Listed are 6 platinum vacancies in crystals that contain platinum. For each, outward shift of the neighbours and density of states near the Fermi level were calculated with PBEsol, using VASP.

| crystal | crystal structure | defect | mean outward shift of neighbours (Å) | DOS within 0.4 eV of the Fermi level (states/eV per atom) |
|---|---|---|---|---|
| PtRuRe2Si2 | Pmn2_1 | Pt vacancy, cell of 23 atoms | −0.28 | 0.6 |
| ZnPt3 | Cu3Au type | Pt vacancy, cell of 31 atoms | −0.05 | 0.8 |
| CuPt | R-3m | Pt vacancy, cell of 31 atoms | −0.05 | 0.5 |
| AlPt | P2_13 | Pt vacancy, cell of 31 atoms | −0.04 | 0.2 |
| Pt2Si | I4/mmm | Pt vacancy, cell of 23 atoms | −0.04 | 0.3 |
| InPt5P | P4/mmm | Pt vacancy (12-fold site), cell of 27 atoms | −0.04 | 0.3 |

The largest value of density of states near the Fermi level belongs to the Pt vacancy in ZnPt3 (0.8 states/eV per atom), the smallest to the Pt vacancy in AlPt (0.2 states/eV per atom). Crystals with a larger outward shift of the neighbours tend to have a lower density of states near the Fermi level. One exception: outward shift of the neighbours is −0.05 Å for the Pt vacancy in ZnPt3 and −0.28 Å for the Pt vacancy in PtRuRe2Si2, while density of states near the Fermi level is 0.8 states/eV per atom for the Pt vacancy in ZnPt3 and 0.6 states/eV per atom for the Pt vacancy in PtRuRe2Si2, so the density of states near the Fermi level of the Pt vacancy in ZnPt3 is higher despite its larger outward shift of the neighbours.